Crystals of three elements: Debye temperature and Young's modulus

For 10 crystals of three elements, the Debye temperature and Young's modulus given below were calculated at the PET-MAD-S 1.6 level using UPET.

```
crystal   structure  elastic Debye temperature (K)  Young's modulus (GPa)
Si5SnC6          Pm                            909                  373.1
NbMoN2        P-31m                            695                  453.9
CaMgS2        Fd-3m                            500                  110.9
Ca3PF3        Pm-3m                            466                   86.1
W2MoN3        P-6m2                            456                  319.8
Al3As2P        Imm2                            423                  106.0
SiGe3Sn2         Cm                            273                   77.7
In4AsP3        P3m1                            270                   74.8
Zn3SnTe4      Pm-3m                            247                   81.3
Pb2SeS         R-3m                            195                   63.8
```

In general, the Young's modulus is higher where the Debye temperature is higher, although the trend is not strict. The tendency does not hold for Si5SnC6 and NbMoN2. Although Si5SnC6 has a higher Debye temperature (909 K, against 695 K for NbMoN2), its Young's modulus of 373.1 GPa is lower than the 453.9 GPa of NbMoN2.